Substitution energy and distance to the site's neighbours of phosphorus-doped crystals

Calculated values of substitution energy and distance to the site's neighbours for 15 phosphorus-doped crystals follow. Method: r2SCAN, program: unnamed code.

| crystal | crystal structure | defect | substitution energy (eV) | mean distance to neighbours (Å) |
|---|---|---|---|---|
| MgCdSeS | Pmm2 | P-doped, cell of 32 atoms | 2.956 | 2.540 |
| HfTiSe2S2 | – | P-doped, sheet, cell of 36 atoms | 2.642 | 2.490 |
| Li2MnO3 | C2/m | P-doped, cell of 36 atoms | 6.925 | 2.291 |
| Ta2PdSe3S3 | – | P-doped, sheet, cell of 27 atoms | 1.336 | 2.484 |
| HgSe | zinc blende | P-doped, cell of 54 atoms | 1.293 | 2.457 |
| Ti8C5 | R-3m | P-doped, cell of 26 atoms | 0.352 | 2.325 |
| BiVO4 | I4_1/amd | P-doped, cell of 36 atoms | 5.803 | 2.221 |
| In2SeS2 | I4_1md | P-doped, cell of 40 atoms | 2.223 | 2.534 |
| Y3BiO3 | C2/m | P-doped, cell of 28 atoms | 4.015 | 2.674 |
| Si3Ge | P2/m | P-doped, cell of 32 atoms | 0.351 | 2.368 |
| Si7Ge | Pm | P-doped, cell of 32 atoms | 0.397 | 2.360 |
| LiNbO2 | P6_3/mmc | P-doped, cell of 32 atoms | 6.388 | 2.324 |
| Si3C | Imm2 | P-doped, cell of 32 atoms | 1.019 | 1.969 |
| Mg2CdO3 | P-3m1 | P-doped, cell of 24 atoms | 6.938 | 2.427 |
| Cd3Se2S | Cm | P-doped, cell of 36 atoms | 2.503 | 2.512 |

Substitution energy and distance to the site's neighbours look unrelated across these entries. The distance to the site's neighbours is largest for P-doped Y3BiO3 at 2.674 Å and smallest for P-doped Si3C at 1.969 Å.